**Crystals that contain tellurium compared by maximum zone-centre phonon frequency without LO shift and band gap**

For 13 crystals that contain tellurium, the table gives the maximum zone-centre phonon frequency without LO shift and band gap that r2SCAN calculations in the unnamed plane-wave code yield.

```
crystal        structure  max. phonon at Γ, no LO shift (cm⁻¹)  band gap (eV)
Eu2TeS            P4/mmm                                 154.0          0.000
SnPb3TeSe3            Cm                                 124.5          0.000
PtTe2          CdI2 type                                 167.8          0.000
AgAuTe4             P2/c                                 170.0          0.000
Hg5Te2Se3            R3m                                 168.8          0.000
Cd3TeS2             P3m1                                 288.0          0.333
Cd3TeSe2          Cmc2_1                                 184.0          1.122
ZnCdTe2           Pmn2_1                                 173.5          1.367
LiYTe2               R3m                                 274.5          1.792
Cs2TeCl6           Fm-3m                                 279.9          2.893
Li2Te       antifluorite                                 302.1          2.944
TeO2          P2_12_12_1                                 811.9          3.489
BaLiLuTeO6         F-43m                                 765.3          3.904
```

Crystals with a larger band gap mostly have a higher maximum zone-centre phonon frequency without LO shift as well. Compare ZnCdTe2 with Cd3TeS2: the band gap is 1.367 eV for ZnCdTe2 and 0.333 eV for Cd3TeS2, while the maximum zone-centre phonon frequency without LO shift is 173.5 cm⁻¹ and 288.0 cm⁻¹. So the crystal with the larger band gap here has the lower maximum zone-centre phonon frequency without LO shift. On average, the band gap is 2.880 eV for the 3 crystals that contain lithium and 0.920 eV for the rest.